### Band gap, lattice parameter a, density of states near the Fermi level and density for crystals of space group P2/m that contain tin

We calculated the band gap, lattice parameter a, density of states near the Fermi level and density of 6 crystals of space group P2/m that contain tin. The method was PBE, and the program was SIESTA 5.4.2. The results are in the table.

```
crystal,band gap (eV),a (Å),DOS within 0.2 eV of the Fermi level (states/eV per atom),density (g/cm³)
CoNi3Sn4,0.0,5.1070,0.619,8.33
Cu3AuSn4,0.0,5.2151,0.349,8.68
AgAu3Sn4,0.0,5.6902,0.369,10.08
CuAu3Sn4,0.0,5.5316,0.357,10.18
Au3PdSn4,0.0,5.7161,0.343,10.45
NiAu3Sn4,0.0,5.5790,0.396,10.46
```

We saw a tendency in the table. Where the density was higher, the lattice parameter a was mostly larger too. CuAu3Sn4 went against this. Its density was higher than that of AgAu3Sn4 (10.18 g/cm³ against 10.08 g/cm³). Yet its lattice parameter a was smaller: 5.5316 Å against 5.6902 Å. Of all the crystals, Au3PdSn4 reached the largest lattice parameter a: 5.7161 Å. CoNi3Sn4 had the smallest lattice parameter a: 5.1070 Å.